**Crystals of space group P-3m1: maximum zone-centre phonon frequency without LO shift and mean nearest-neighbour distance**

We calculated the maximum zone-centre phonon frequency without LO shift and mean nearest-neighbour distance of 17 crystals of space group P-3m1 with PBEsol. The calculations used VASP 6.6.1. The table gives the results.

| crystal | max. phonon at Γ, no LO shift (cm⁻¹) | mean nearest-neighbour distance (Å) |
|---|---|---|
| CaPb2Bi2 | 117.84 | 3.2469 |
| WMoN2 | 631.90 | 2.1664 |
| MgNi2O3 | 530.72 | 2.0836 |
| CaBe2Sb2 | 416.03 | 2.6187 |
| Al2CdCu | 284.76 | 2.4993 |
| Ti2NCl | 585.22 | 2.2242 |
| VWN2 | 636.49 | 2.0912 |
| Au3Sn2Sb4 | 124.45 | 2.8992 |
| BaSr2O3 | 423.95 | 2.6089 |
| Hg3SeS2 | 210.60 | 2.7544 |
| KAgBr2 | 148.85 | 2.9615 |
| CaAl2Ga2 | 264.81 | 2.6819 |
| Sr2MgS3 | 311.45 | 2.8236 |
| Co2Pd | 298.03 | 2.4571 |
| Sn2PbTe3 | 132.09 | 3.1591 |
| Al2CuAg | 275.94 | 2.5137 |
| InCu2Ag | 213.80 | 2.6834 |

Crystals with a larger mean nearest-neighbour distance tend to have a lower maximum zone-centre phonon frequency without LO shift. An exception is CaBe2Sb2. Its mean nearest-neighbour distance of 2.6187 Å is larger than the 2.4993 Å of Al2CdCu. Its maximum zone-centre phonon frequency without LO shift of 416.03 cm⁻¹ is higher than the 284.76 cm⁻¹ of Al2CdCu.